A table of computed band gaps for crystals that contain sulfur

This table gives computed band gaps for 12 crystals that contain sulfur. The calculations used PBE0@PBE as implemented in GPAW. Before computing these properties, we relaxed each structure with r2SCAN+D3(BJ). We list the mean atomic mass for reference. It derives from the formula, not from the calculations.

| crystal | structure | band gap (eV) | mean atomic mass (u) |
|---|---|---|---|
| Pd3P2S8 | P-3m1 | 3.317 | 49.1 |
| As2SeS2 | I4_1md | 3.096 | 58.6 |
| SnS2 | CdI2 type | 3.011 | 60.9 |
| AsS | P2_1/c | 2.893 | 53.5 |
| SbAsS2I2 | Pmc2_1 | 2.800 | 85.8 |
| Ga2SeS | P-6m2 | 2.721 | 62.6 |
| As2TeS2 | I4_1md | 2.616 | 68.3 |
| Hf2SeS3 | Cm | 2.377 | 88.7 |
| WMoSe3S | Pm | 1.999 | 91.5 |
| In2SeS | P-6m2 | 1.933 | 85.2 |
| HfPtSe2S2 | P3m1 | 1.827 | 99.3 |
| WMo3Se4S4 | P3m1 | 1.688 | 76.3 |

Crystals with a higher mean atomic mass tend to have a smaller band gap. The trend is not strict. Hf2SeS3 and WMo3Se4S4 run against this trend. Hf2SeS3 has the higher mean atomic mass (88.7 u against 76.3 u). Yet its band gap is larger (2.377 eV against 1.688 eV). SbAsS2I2 and As2TeS2 form one more exception. The higher mean atomic mass belongs to SbAsS2I2 (85.8 u, compared with 68.3 u for As2TeS2). The band gap of SbAsS2I2, at 2.800 eV, is larger than the 2.616 eV found for As2TeS2. The mean band gap is 2.234 eV over the 7 crystals that contain selenium. It is 2.927 eV over the remaining crystals. At 3.317 eV, Pd3P2S8 shows the largest band gap of the set. WMo3Se4S4 shows the smallest, with 1.688 eV. SbAsS2I2 and In2SeS nearly match in mean atomic mass (85.8 u against 85.2 u). In band gap they differ clearly (2.800 eV against 1.933 eV).